Calculated maximum atomic spin moment and maximum gap near the Fermi level for 9 point defects in crystals that contain oxygen follow. Method: HISS, program: the unnamed code. Geometry came from a prior r2SCAN relaxation.

| crystal | crystal structure | defect | max. spin moment of an atom (μB) | max. gap near the Fermi level (eV) |
|---|---|---|---|---|
| Ba4Zr3O10 | I4/mmm | Na-doped, cell of 34 atoms | 0.17 | 5.3 |
| ZnGeO3 | Pnma | Ga-doped, cell of 40 atoms | 0.22 | 4.7 |
| Sr3V2O8 | R-3m | Hf-doped, cell of 26 atoms | 0.28 | 4.7 |
| SrO2 | Cmcm | K-doped, cell of 36 atoms | 0.36 | 4.1 |
| PbTiO3 | P4mm | P-doped, cell of 40 atoms | 0.32 | 2.7 |
| NiMoO4 | P2/c | Cr-doped, cell of 24 atoms | 2.58 | 2.7 |
| CuScO2 | P6_3/mmc | far pair of P dopants, cell of 32 atoms | 0.31 | 2.0 |
| LiRuBi2O6 | P2_1/c | Li vacancy, cell of 39 atoms | 1.86 | 1.2 |
| PbO2 | Pbcn | In-doped, cell of 24 atoms | 0.51 | 1.0 |

Maximum gap near the Fermi level ranges from 1.0 eV for In-doped PbO2 to 5.3 eV for Na-doped Ba4Zr3O10. In most pairs of crystals, the one with the larger maximum gap near the Fermi level has the smaller maximum atomic spin moment. The tendency does not hold for K-doped SrO2 and CuScO2 (far pair of P dopants). Despite a larger maximum gap near the Fermi level (4.1 eV against 2.0 eV), K-doped SrO2 has a larger maximum atomic spin moment, 0.36 μB against 0.31 μB.